We consider 12 crystals of three elements. For each of them, volume per atom, shear modulus and maximum zone-centre phonon frequency without LO shift were calculated with PET-MAD-S 1.6+D3(BJ), using UPET 0.3.1.

```json
[
  {"crystal": "V3Al3N8", "structure": "R-3m", "volume per atom (Å³)": 9.5, "shear modulus (GPa)": 129.57, "max. phonon at Γ, no LO shift (cm⁻¹)": 846},
  {"crystal": "Ba3CaH8", "structure": "Pm-3m", "volume per atom (Å³)": 18.4, "shear modulus (GPa)": 26.96, "max. phonon at Γ, no LO shift (cm⁻¹)": 1039},
  {"crystal": "TiAsCl", "structure": "P3m1", "volume per atom (Å³)": 20.6, "shear modulus (GPa)": 27.92, "max. phonon at Γ, no LO shift (cm⁻¹)": 339},
  {"crystal": "Cs2SnF6", "structure": "Fm-3m", "volume per atom (Å³)": 20.8, "shear modulus (GPa)": 18.72, "max. phonon at Γ, no LO shift (cm⁻¹)": 552},
  {"crystal": "ScInS2", "structure": "R-3m", "volume per atom (Å³)": 22.4, "shear modulus (GPa)": 29.20, "max. phonon at Γ, no LO shift (cm⁻¹)": 312},
  {"crystal": "Zn2PBr", "structure": "P3m1", "volume per atom (Å³)": 23.1, "shear modulus (GPa)": 17.69, "max. phonon at Γ, no LO shift (cm⁻¹)": 372},
  {"crystal": "Mg5Se2S3", "structure": "R3m", "volume per atom (Å³)": 23.7, "shear modulus (GPa)": 18.48, "max. phonon at Γ, no LO shift (cm⁻¹)": 404},
  {"crystal": "Cd7Se3S4", "structure": "R3m", "volume per atom (Å³)": 26.4, "shear modulus (GPa)": 14.79, "max. phonon at Γ, no LO shift (cm⁻¹)": 298},
  {"crystal": "In5As3P2", "structure": "Imm2", "volume per atom (Å³)": 26.9, "shear modulus (GPa)": 26.08, "max. phonon at Γ, no LO shift (cm⁻¹)": 326},
  {"crystal": "AgBiCl4", "structure": "C2/m", "volume per atom (Å³)": 27.2, "shear modulus (GPa)": 8.21, "max. phonon at Γ, no LO shift (cm⁻¹)": 245},
  {"crystal": "Al2TeSe", "structure": "R3m", "volume per atom (Å³)": 27.9, "shear modulus (GPa)": 16.81, "max. phonon at Γ, no LO shift (cm⁻¹)": 439},
  {"crystal": "HfTiI8", "structure": "P2", "volume per atom (Å³)": 38.6, "shear modulus (GPa)": 8.23, "max. phonon at Γ, no LO shift (cm⁻¹)": 276}
]
```

The highest shear modulus in the table belongs to V3Al3N8, at 129.57 GPa. The lowest belongs to AgBiCl4, at 8.21 GPa. There is a general trend between the volume per atom and the shear modulus. It is not strict, but a larger volume per atom mostly means a lower shear modulus. In5As3P2 and Zn2PBr run against this tendency. Although In5As3P2 has the larger volume per atom (26.9 Å³, compared with 23.1 Å³ for Zn2PBr), its shear modulus of 26.08 GPa is higher than the 17.69 GPa of Zn2PBr.